Computed density, formation energy and volume per atom for a set of crystals of space group P3m1 that contain carbon

Listed below are 12 crystals of space group P3m1 that contain carbon together with their density, formation energy and volume per atom, as calculated with optB88-vdW in SIESTA 5.4.2. The mean atomic mass is included for reference. It comes from the formula, not from the calculations.

| crystal | density (g/cm³) | formation energy (eV/atom) | volume per atom (Å³) | mean atomic mass (u) |
|---|---|---|---|---|
| Ti2NiCN2 | 5.27 | -1.083 | 10.21 | 32.4 |
| GeSn4C3 | 6.05 | 0.782 | 20.01 | 72.9 |
| In2CO | 6.15 | -0.175 | 17.39 | 64.4 |
| HfTi4NbC6 | 6.82 | -0.991 | 10.86 | 44.6 |
| TiPbCO | 6.98 | -0.674 | 16.84 | 70.8 |
| HfSiC2 | 7.10 | -0.178 | 13.48 | 57.6 |
| SnPbCO | 7.31 | 0.006 | 20.11 | 88.5 |
| Ti2PbCN2 | 7.48 | -0.846 | 12.70 | 57.2 |
| GePbCO | 7.50 | -0.064 | 17.04 | 77.0 |
| GePb4C3 | 8.39 | 1.233 | 23.18 | 117.2 |
| HfC | 10.93 | 0.255 | 14.47 | 95.3 |
| HfTa4NbC6 | 12.86 | -0.810 | 11.48 | 88.9 |

The volume per atom is largest for GePb4C3 (23.18 Å³) and smallest for Ti2NiCN2 (10.21 Å³). On the whole, the formation energy is higher in crystals whose volume per atom is larger, although not in every case.

A counterexample is provided by In2CO and HfC. With a volume per atom of 17.39 Å³, In2CO lies above HfC at 14.47 Å³, but its formation energy, at -0.175 eV/atom, is lower than the 0.255 eV/atom found for HfC. Averaged over the 3 crystals that contain germanium, the volume per atom is 20.08 Å³, compared with 14.17 Å³ for the remaining ones.